**Poisson's ratio and lattice thermal conductivity at 300 K for a set of crystals that contain phosphorus**

For 6 crystals that contain phosphorus, we calculated the Poisson's ratio and lattice thermal conductivity at 300 K with PET-OMat-S+D3(BJ), using UPET 0.3.1. The results are collected in the table below. Unlike the other columns, the mean atomic mass is simply worked out from the formula.

| crystal | structure | mean atomic mass (u) | Poisson's ratio | lattice thermal conductivity at 300 K (W/(m K)) |
|---|---|---|---|---|
| Ga2AsP | P-4m2 | 61.34 | 0.2542 | 35 |
| GaP | zinc blende | 50.35 | 0.2418 | 111 |
| Al2InSbP2 | Imm2 | 58.75 | 0.3018 | 13 |
| ZnAgPS4 | I-4 | 47.49 | 0.3409 | 2 |
| Al5InP6 | C222 | 36.30 | 0.2757 | 25 |
| AuSi2P3 | Imm2 | 57.68 | 0.3073 | 9 |

At the top of the range in Poisson's ratio sits ZnAgPS4 with 0.3409, and at the bottom GaP with 0.2418. Sorted by the Poisson's ratio, the crystals stand in exactly the reverse order of the sorting by the lattice thermal conductivity at 300 K, without exception.